Crystals of four elements compared by densities of states near the Fermi level

The table below lists the densities of states near the Fermi level of 14 crystals of four elements, calculated with r2SCAN+rVV10 in VASP. All calculations start from structures that had already been relaxed with PBEsol. The column for the mean atomic mass is taken from the formula rather than from the calculations.

\begin{tabular}{lrrr}
\hline
crystal & structure & mean atomic mass (u) & DOS within 0.2 eV of the Fermi level (states/eV per atom) \\
\hline
CaZn2SbP & P3m1 & 65 & 0.021 \\
SnGeSiC & P3m1 & 58 & 0.042 \\
Si4Ge4SnC & R3m & 53 & 0.094 \\
PdPt2IrSi4 & Pm & 100 & 0.219 \\
Ni3Pt3Si2Ge & Pm & 99 & 0.228 \\
ZrHf2MoN4 & P2/m & 75 & 0.234 \\
MnAgPtGe & F-43m & 108 & 0.310 \\
CoCu5AgPt & Pmm2 & 85 & 0.346 \\
Ca2FeMoSi2 & P-4m2 & 48 & 0.473 \\
Co2Pt2SiSn3 & Pm & 112 & 0.482 \\
TiMoCN & P4/mmm & 42 & 0.493 \\
HfTiV2Si4 & Pm & 55 & 0.565 \\
Sc2GeTe2Se2 & R3m & 82 & 0.607 \\
MnFeCoNi & Pmm2 & 57 & 0.730 \\
\hline
\end{tabular}

Sorting the crystals by density of states near the Fermi level does not bring any clear order into the mean atomic mass. Ca2FeMoSi2 and Co2Pt2SiSn3 have nearly the same density of states near the Fermi level (0.473 states/eV per atom and 0.482 states/eV per atom) but clearly different mean atomic masses (48 u and 112 u). The 3 crystals that contain cobalt have a mean density of states near the Fermi level of 0.519 states/eV per atom, the others one of 0.299 states/eV per atom.